Each row holds one of 9 point defects in crystals that contain thallium. The columns give the change in volume per atom, density of states near the Fermi level and distance to the site's neighbours, calculated with r2SCAN in the unnamed code.

| crystal | crystal structure | defect | change in volume (%) | DOS within 0.4 eV of the Fermi level (states/eV per atom) | mean distance to neighbours (Å) |
|---|---|---|---|---|---|
| Tl | hcp | In-doped, −1% biaxial strain in the (0001) plane, cell of 36 atoms | -0.12 | 0.44 | 3.48 |
| La3Ga2In3Tl | P3 | Pb-doped, cell of 27 atoms | 1.85 | 0.53 | 3.29 |
| TlBAsP | R3m | 7.69% Ge | -0.57 | 0.12 | 2.23 |
| CaTl | CsCl type | 6.25% Hf | -1.72 | 0.48 | 3.18 |
| NaIn2TlC2 | P-6m2 | Pb-doped, cell of 24 atoms | -0.69 | 0.27 | 3.60 |
| Th3Tl5 | Cmcm | Sn-doped, cell of 32 atoms | -0.14 | 0.57 | 3.30 |
| In3TlBi3Sb | Amm2 | 8.33% Zn | -1.17 | 0.37 | 2.88 |
| AlTlNi6N2 | P4/mmm | 8.33% Zn | 2.54 | 0.45 | 2.00 |
| InTlBi2 | Pmma | 25% Mg | -1.77 | 0.46 | 3.45 |

The change in volume per atom and the distance to the site's neighbours show no clear relation in this table. Among these crystals, the distance to the site's neighbours is largest for Pb-doped NaIn2TlC2 (3.60 Å). It is smallest for AlTlNi6N2 with 8.33% Zn (2.00 Å).